Table of Fermi velocity, transverse speed of sound and bulk modulus for crystals of two elements

This table contains calculated Fermi velocity, transverse speed of sound and bulk modulus for 14 crystals of two elements. Method: LDA. Code: SIESTA 5.4.2.

| crystal | mean Fermi velocity (×10⁵ m/s) | transverse speed of sound (km/s) | bulk modulus (GPa) |
|---|---|---|---|
| LiPb (CsCl type) | 14.62 | 1.35 | 38.06 |
| AuSn (NiAs type) | 11.71 | 1.44 | 100.79 |
| Mg2Cu (antifluorite) | 10.07 | 1.74 | 47.49 |
| SnSe (NiAs type) | 6.53 | 1.87 | 53.14 |
| Zn2Si (antifluorite) | 10.64 | 2.10 | 94.23 |
| TiH2 (I4/mmm) | 2.38 | 2.34 | 159.97 |
| Zn3Pd (P-6m2) | 8.00 | 2.41 | 150.29 |
| ZnIr (CsCl type) | 4.78 | 2.54 | 267.76 |
| PtW3 (Cu3Au type) | 6.52 | 2.61 | 347.48 |
| LiGa (Fd-3m) | 4.89 | 2.82 | 53.06 |
| AgMo3 (Cu3Au type) | 6.43 | 3.02 | 260.57 |
| NbS (NiAs type) | 5.27 | 4.04 | 209.00 |
| VMn (CsCl type) | 5.43 | 4.06 | 286.45 |
| VAl3 (I4/mmm) | 2.16 | 5.34 | 133.18 |

Of the crystals listed, VAl3 has the highest transverse speed of sound (5.34 km/s) and LiPb the lowest (1.35 km/s). A higher transverse speed of sound mostly goes with a lower Fermi velocity in these crystals. An exception is AgMo3: its transverse speed of sound is higher than that of TiH2 (3.02 km/s against 2.34 km/s), yet its Fermi velocity is higher (6.43 ×10⁵ m/s against 2.38 ×10⁵ m/s).